### Minimum direct gaps of crystals that contain lanthanum

The table below lists the minimum direct gaps of 11 crystals that contain lanthanum, calculated with G0W0@PBE in VASP 6.6.1. Before these calculations, all structures were relaxed using PBEsol. Note the mean atomic mass column: it comes straight from the formula rather than from the calculations.

```
crystal    structure  mean atomic mass (u)  minimum direct gap (eV)
LaYAl2O6       P-3m1                  37.8                     5.51
SrLaGaO4        I4mm                  51.5                     5.44
SrLaAlO4        I4mm                  45.4                     5.30
SrLaInO4        I4mm                  57.9                     5.17
Ba2LaTaO6       C2/m                  69.1                     5.12
La2AlGaO6     P4/mmm                  47.1                     4.88
LaMgScO4        I4mm                  38.9                     4.59
LaAlPbO4        I4mm                  62.4                     4.18
LaYS3           P3m1                  64.8                     3.08
LaScPbO4        I4mm                  65.0                     3.00
LaCuSeO       P4/nmm                  74.4                     2.49
```

The minimum direct gap ranges from 2.49 eV for LaCuSeO to 5.51 eV for LaYAl2O6. If the crystals are compared in pairs, the one with the higher mean atomic mass usually has the smaller minimum direct gap. SrLaGaO4 and LaMgScO4 go against this tendency. The mean atomic mass is higher for SrLaGaO4 (51.5 u) than for LaMgScO4 (38.9 u), whereas the minimum direct gap of SrLaGaO4, 5.44 eV, is larger than that of LaMgScO4, 4.59 eV. The same is true of Ba2LaTaO6 and LaAlPbO4. With a mean atomic mass of 69.1 u, Ba2LaTaO6 sits above LaAlPbO4 at 62.4 u, yet the minimum direct gap of Ba2LaTaO6 (5.12 eV) is larger than that of LaAlPbO4 (4.18 eV).